This brief covers 6 films with (010) faces. Their ionisation energy, electron affinity and band gap, as listed in the table, were calculated with PW91 in SIESTA. All calculations start from geometries previously relaxed with r2SCAN.

| crystal | crystal structure | film | ionisation energy (eV) | electron affinity (eV) | band gap (eV) |
|---|---|---|---|---|---|
| AlGaS3(010) | Cc | 12.8 Å | 6.295 | 4.151 | 2.14 |
| Pb5Se2S3(010) | Immm | 9.2 Å | 4.517 | 3.565 | 0.95 |
| SrCaZn4P4(010) | C2/m | 6.0 Å | 3.817 | 2.865 | 0.95 |
| ScIn2Cu3O6(010) | C2/m | 4.9 Å | 4.638 | 3.792 | 0.85 |
| Cu2SnS3(010) | Cc | 11.6 Å | 4.837 | 4.571 | 0.27 |
| AlGaIn2Sb4(010) | Cm | 6.8 Å | 4.609 | 4.374 | 0.23 |

The ionisation energy ranges from 3.817 eV for SrCaZn4P4(010) to 6.295 eV for AlGaS3(010). Ionisation energy and electron affinity broadly go together in this set, with a higher ionisation energy usually matched by a larger electron affinity. AlGaS3(010) and Cu2SnS3(010) run against this tendency. The ionisation energy of AlGaS3(010) is higher (6.295 eV against 4.837 eV), yet its electron affinity is smaller (4.151 eV against 4.571 eV). A mean ionisation energy of 5.216 eV is found for the 3 entries that contain sulfur, as against 4.355 eV for the others.